## Computed electron affinity, band gap and ionisation energy for films that contain oxygen

The following table contains the electron affinity, band gap and ionisation energy of 12 films that contain oxygen. These values were obtained by calculation with vdW-DF-C09, run in SIESTA. Before these calculations, the structures had been relaxed using PBE.

| crystal | crystal structure | film | electron affinity (eV) | band gap (eV) | ionisation energy (eV) |
|---|---|---|---|---|---|
| NaLuO2(001) | I4_1/amd | 10.1 Å | 1.10 | 3.1 | 4.2 |
| CrAuO2(11-20) | R-3m | 6.1 Å | 4.22 | 0.2 | 4.4 |
| Cu2O(111) | Pn-3m | 10.0 Å | 4.42 | 0.5 | 4.9 |
| Sr2ZrTiO6(100) | I4/m | 5.7 Å | 1.68 | 3.5 | 5.2 |
| MgZnCdO3(11-20) | P3m1 | 5.0 Å | 3.86 | 1.5 | 5.3 |
| HfO2(001) | rutile | 19.4 Å | 1.89 | 3.6 | 5.5 |
| ScInO3(100) | C2/m | 5.8 Å | 4.21 | 1.8 | 6.0 |
| ZrTiO4(001) | P2/c | 7.7 Å | 3.61 | 2.4 | 6.0 |
| LaTaO4(010) | Cmc2_1 | 15.0 Å | 2.90 | 3.2 | 6.1 |
| ZrHfO4(100) | I-4m2 | 8.0 Å | 2.87 | 3.8 | 6.7 |
| TaNO(001) | P2_1/c | 7.7 Å | 4.92 | 1.8 | 6.7 |
| TiWO5(100) | Pmn2_1 | 5.7 Å | 5.14 | 1.8 | 6.9 |

The band gap and the electron affinity generally moved in opposite directions: a larger band gap mostly went with a smaller electron affinity. This tendency did not hold for ZrHfO4(100) and NaLuO2(001). Although ZrHfO4(100) had the larger band gap (3.8 eV against 3.1 eV), its electron affinity of 2.87 eV was larger than the 1.10 eV of NaLuO2(001). The largest band gap in the table was that of ZrHfO4(100) (3.8 eV), and the smallest was that of CrAuO2(11-20) (0.2 eV).